### Calculated formation energy and volume per atom for crystals that contain magnesium

I calculated the formation energy and volume per atom of 17 crystals that contain magnesium with r2SCAN+rVV10, using the unnamed code, and the values are collected in the table below.

<table>
<tr><th>crystal</th><th>structure</th><th>formation energy (eV/atom)</th><th>volume per atom (Å³)</th></tr>
<tr><td>MgNiO3</td><td>R-3</td><td>-1.80</td><td>9.212</td></tr>
<tr><td>Mg3ZnO4</td><td>Pm-3m</td><td>-2.67</td><td>9.344</td></tr>
<tr><td>Mg3SeO6</td><td>R-3</td><td>-2.18</td><td>10.097</td></tr>
<tr><td>Mg6TeSeO12</td><td>R-3</td><td>-2.28</td><td>10.564</td></tr>
<tr><td>La2MgMnO6</td><td>R-3</td><td>-3.27</td><td>11.525</td></tr>
<tr><td>SrMgNb2Pb2O9</td><td>P-3m1</td><td>-2.66</td><td>12.883</td></tr>
<tr><td>MgZn3Cd2O6</td><td>R3</td><td>-1.69</td><td>13.017</td></tr>
<tr><td>MgCd3Cu2O6</td><td>P31m</td><td>-1.17</td><td>13.675</td></tr>
<tr><td>MgGe2SnO5</td><td>P3m1</td><td>-1.48</td><td>14.785</td></tr>
<tr><td>Mg3SnO</td><td>Pm-3m</td><td>-1.17</td><td>16.277</td></tr>
<tr><td>MgNb2S4</td><td>Pnnm</td><td>-1.53</td><td>17.892</td></tr>
<tr><td>LiMg2P2</td><td>I4/mmm</td><td>-0.45</td><td>19.648</td></tr>
<tr><td>Mg4Bi2O</td><td>I4/mmm</td><td>-0.98</td><td>20.075</td></tr>
<tr><td>Mg2Zn4Se5S</td><td>P3m1</td><td>-1.04</td><td>23.048</td></tr>
<tr><td>MgZn5Te3Se3</td><td>P3m1</td><td>-0.71</td><td>25.993</td></tr>
<tr><td>MgZn2Te3</td><td>P3m1</td><td>-0.68</td><td>29.798</td></tr>
<tr><td>Mg2CdHg2Te5</td><td>C222</td><td>-0.57</td><td>34.147</td></tr>
</table>

Where the volume per atom is larger, the formation energy is mostly higher as well. Compare La2MgMnO6 with MgNiO3. The volume per atom of La2MgMnO6 is 11.525 Å³, that of MgNiO3 9.212 Å³, but the formation energy of La2MgMnO6, -3.27 eV/atom, is lower than that of MgNiO3, -1.80 eV/atom. MgZn5Te3Se3 and LiMg2P2 likewise do not fit. Although the volume per atom of MgZn5Te3Se3 is larger (25.993 Å³ versus 19.648 Å³), MgZn5Te3Se3 has a formation energy of -0.71 eV/atom, which is lower than the -0.45 eV/atom I got for LiMg2P2. I get the largest volume per atom for Mg2CdHg2Te5 (34.147 Å³) and the smallest volume per atom for MgNiO3 (9.212 Å³). For the 11 crystals that contain oxygen I get a mean volume per atom of 12.859 Å³, against 25.088 Å³ for all the others.